**Computed values for films that contain cobalt: net spin moment per atom and density of states near the Fermi level**

For 16 films that contain cobalt, we collect here the net spin moment per atom and density of states near the Fermi level as calculated with PBEsol using SIESTA 5.4.2.

```
crystal          crystal structure                     film  net moment per atom (μB)  DOS within 0.2 eV of the Fermi level (states/eV per atom)
Al2CoAg(110)                  P4mm                    6.8 Å                     0.000                                                       0.58
TiCoO3(0001)                   R-3                    9.2 Å                     0.600                                                       0.72
MnCoGe(11-20)             P6_3/mmc                    6.0 Å                     1.179                                                       0.93
CoPd(11-20)                WC type                    6.6 Å                     1.109                                                       1.34
CoCu(11-20)                WC type                    3.7 Å                     0.893                                                       1.07
CaCo2As2(101)                    –   7 Å, As at the surface                     0.000                                                       0.67
MnFe2Co(110)                  P4mm                    5.9 Å                     2.178                                                       1.31
CoCuAg(11-20)                 P3m1                    4.0 Å                     0.621                                                       0.92
CrCoSi2(001)                  P2_1                    4.5 Å                     0.743                                                       0.70
FeCo2Si(110)               Heusler                    5.9 Å                     1.197                                                       0.75
Co2Cu(001)                    P2/m                   18.2 Å                     1.097                                                       1.09
FeCoNi(11-20)                 P3m1                    6.1 Å                     1.730                                                       1.20
Fe2Co2NiPt(010)               Amm2                    3.6 Å                     1.760                                                       1.38
Fe3CoNi3(100)                 Imm2                    6.2 Å                     1.721                                                       1.16
Fe2CoAu(110)                  Pmmm                    6.4 Å                     1.826                                                       1.15
Fe2Co4Pd3(001)                   –  12 Å, Fe at the surface                     1.563                                                       1.24
```

The density of states near the Fermi level and the net spin moment per atom tend to rise together, with a higher density of states near the Fermi level generally accompanied by a larger net spin moment per atom. Still, there are departures from the trend, such as CoPd(11-20) and Fe2CoAu(110). Here CoPd(11-20) has the higher density of states near the Fermi level, at 1.34 states/eV per atom against 1.15 states/eV per atom, while its net spin moment per atom is smaller, at 1.109 μB against 1.826 μB. The 3 crystals that contain nickel have a mean density of states near the Fermi level of 1.25 states/eV per atom, compared with 0.96 states/eV per atom for the rest. The highest density of states near the Fermi level in the table belongs to Fe2Co2NiPt(010) (1.38 states/eV per atom), and the lowest to Al2CoAg(110) (0.58 states/eV per atom).